Point defects in crystals that contain sulfur and their distance to the site's neighbours and substitution energy

We ran PBE+D3(BJ) calculations in GPAW 26.7.0 on 13 point defects in crystals that contain sulfur, and what you see in the table are the resulting distance to the site's neighbours and substitution energy.

```
crystal    crystal structure                      defect  mean distance to neighbours (Å)  substitution energy (eV)
WMoS4                  P-6m2  Bi-doped, cell of 24 atoms                            2.620                      6.26
TaMoS4                 P-6m2  Bi-doped, cell of 24 atoms                            2.645                      5.24
NbS2                P6_3/mmc  Bi-doped, cell of 24 atoms                            2.689                      4.58
W2Mo2SeS7               P3m1  Sb-doped, cell of 48 atoms                            2.762                      2.82
TaMoSe2S2               P3m1   P-doped, cell of 24 atoms                            2.444                      2.00
Nb2Se3S                 P3m1  As-doped, cell of 24 atoms                            2.560                      1.96
W4SeS7                    Cm   P-doped, cell of 24 atoms                            2.422                      1.77
W4TeS7                  P3m1  Cl-doped, cell of 36 atoms                            2.536                      1.73
Hf4TeSe6S                 Pm   P-doped, cell of 24 atoms                            2.543                      1.70
Sn3Se4S2                  Cm  Sb-doped, cell of 27 atoms                            2.926                      1.55
ZrMoS4                   R3m  Ta-doped, cell of 24 atoms                            2.450                      0.76
PtSnSe2S2               P3m1  Te-doped, cell of 24 atoms                            2.654                      0.13
HfSeS                   P3m1  Cl-doped, cell of 27 atoms                            2.675                     -0.68
```

So here the distance to the site's neighbours doesn't follow the substitution energy in any obvious way. The distance to the site's neighbours spans from 2.422 Å for P-doped W4SeS7 up to 2.926 Å for Sb-doped Sn3Se4S2.

These are neutral defects. Their energies are given for exchanging atoms with the pure elements.